Here are calculated band gap and ionisation energy for 12 single layers. The calculations were done with LDA in GPAW 26.7.0. The crystal structures were relaxed with PBEsol before these calculations.

| crystal | band gap (eV) | ionisation energy (eV) |
|---|---|---|
| WS2 | 1.93 | 5.95 |
| MgCdI4 | 2.44 | 6.43 |
| AlP | 2.23 | 5.46 |
| Al2PN | 1.00 | 4.83 |
| CrCoCl6 | 0.96 | 6.54 |
| In2TeS | 1.53 | 5.25 |
| InTe | 1.23 | 4.98 |
| AlBN2 | 4.10 | 5.69 |
| HfSn3Se8 | 0.00 | 6.16 |
| AlN | 3.60 | 5.58 |
| W3MoSe8 | 1.58 | 5.41 |
| Al4P3N | 1.14 | 5.35 |

The highest ionisation energy in the table belongs to CrCoCl6 (6.54 eV), the lowest to Al2PN (4.83 eV). I see no clear relation between ionisation energy and band gap in this table. Of the entries, 3 contain phosphorus. Their mean ionisation energy is 5.21 eV, while the other crystals come to 5.78 eV.